# Density and band gap in a set of crystals with the cubic perovskite structure

Listed below are 10 crystals with the cubic perovskite structure together with their density and band gap, each obtained from an RPBE calculation in GPAW.

```
crystal  density (g/cm³)  band gap (eV)
MgTiO3             3.452          1.679
CaTiO3             3.740          1.888
RbCdF3             4.424          3.235
TiGeO3             4.674          1.962
ZnCuH3             4.796          0.000
SrTiO3             4.840          1.833
BaTiO3             5.765          1.725
BaZrO3             5.944          3.140
BaSnO3             6.750          0.262
PbTiO3             7.845          1.698
```

The largest band gap in the table belongs to RbCdF3 (3.235 eV). The smallest band gap belongs to ZnCuH3 (0.000 eV). The band gap and the density do not appear to be related in any consistent way here. Descending one group of the periodic table, as in the series MgTiO3 1.679 eV, CaTiO3 1.888 eV, SrTiO3 1.833 eV, BaTiO3 1.725 eV, the band gap changes direction along the way.